# Computed mean nearest-neighbour distance, surface energy, density of states near the Fermi level and maximum atomic spin moment in films that contain manganese

For 10 films that contain manganese I calculated the mean nearest-neighbour distance, surface energy, density of states near the Fermi level and maximum atomic spin moment with PBEsol, using GPAW, and the following table sets out the results.

| crystal | crystal structure | film | mean nearest-neighbour distance (Å) | surface energy (J/m²) | DOS within 0.2 eV of the Fermi level (states/eV per atom) | max. spin moment of an atom (μB) |
|---|---|---|---|---|---|---|
| MnFeCoPt(110) | P4mm | 6.0 Å | 2.452 | 2.30 | 0.806 | 3.7 |
| NbMnP(010) | Pnma | 5.4 Å | 2.376 | 2.93 | 0.978 | 2.7 |
| Mn2CdSi(110) | P4/mmm | 3.9 Å | 2.521 | 1.55 | 0.840 | 2.9 |
| MnZnO2(11-20) | P-6m2 | 5.3 Å | 1.990 | 0.89 | 0.185 | 4.2 |
| Mn2AsP(010) | Pmc2_1 | 17.7 Å | 2.277 | 2.25 | 0.585 | 2.8 |
| MnAu2(110) | I4/mmm | 4.7 Å | 2.735 | 1.17 | 0.566 | 3.9 |
| CaMn2Ge2(100) | I4/mmm | 7.9 Å | 2.509 | 1.62 | 0.575 | 2.8 |
| MnCu2Sn(100) | Ama2 | 6.4 Å | 2.621 | 1.19 | 0.791 | 3.5 |
| NbMn(010) | Cmmm | 8.9 Å | 2.527 | 2.24 | 1.085 | 1.5 |
| MnTe2(001) | Pa-3 | 6.3 Å | 2.569 | 0.50 | 0.589 | 3.1 |

Where the maximum atomic spin moment is larger, the density of states near the Fermi level is mostly lower. Not every pair fits. For MnFeCoPt(110) and CaMn2Ge2(100) the maximum atomic spin moment is 3.7 μB and 2.8 μB, the density of states near the Fermi level 0.806 states/eV per atom and 0.575 states/eV per atom, so MnFeCoPt(110) has the higher density of states near the Fermi level in spite of its larger maximum atomic spin moment. The maximum atomic spin moment ranges from 1.5 μB for NbMn(010) up to 4.2 μB for MnZnO2(11-20).